For each of 13 crystals that contain barium, the table shows the minimum optical phonon frequency, formation energy, elastic constant C12 and elastic constant C11. These figures were computed with MACE-MPA-0, using MACE 0.3.16.

```
crystal            structure  min. optical phonon at Γ (cm⁻¹)  formation energy (eV/atom)  C12 (GPa)  C11 (GPa)
BaRuO3      cubic perovskite                           124.39                       −1.86     128.33     218.31
Ba2HfRuO6             P4/mmm                            86.28                       −2.70     107.42     273.20
Ba3Ru2O7              I4/mmm                            69.39                       −2.03      79.98     157.38
BaHfS2                   R3m                            40.43                       −1.24      46.53      51.43
Ba3CaN2O              P4/mmm                           −34.37                       −1.00      24.53      73.80
Ba2SrZr3O9            P4/mmm                           −57.38                       −3.37      81.63     294.19
BaNaNbSnO6             F-43m                           −66.69                       −2.45      79.67     279.01
Ba2Sn3PbO9            P4/mmm                           −94.04                       −2.05      82.25     243.59
Ba2AlOsSe6             Fm-3m                           −95.66                       −0.82      36.69      81.53
BaSrTiPbO6             F-43m                          −127.04                       −2.52      82.22     239.85
Ba4Se3O                Pm-3m                          −141.46                       −2.00      19.12      86.50
BaSrTi2O6              Fm-3m                          −179.98                       −3.25     111.32     299.46
Ba3Zr2TiO9            P4/mmm                          −316.12                       −3.31      90.24     281.48
```

In most pairs of crystals, the one with the higher formation energy has the lower elastic constant C11. Not every crystal fits. Ba2AlOsSe6 has the higher formation energy (−0.82 eV/atom, against −1.24 eV/atom for BaHfS2) but the higher elastic constant C11 (81.53 GPa, against 51.43 GPa). The 3 crystals that contain strontium have a mean formation energy of −3.05 eV/atom. For the others, the mean is −1.95 eV/atom. The table lists phonon frequencies. Any negative entry marks an imaginary frequency, and so a structure that is not stable in this form.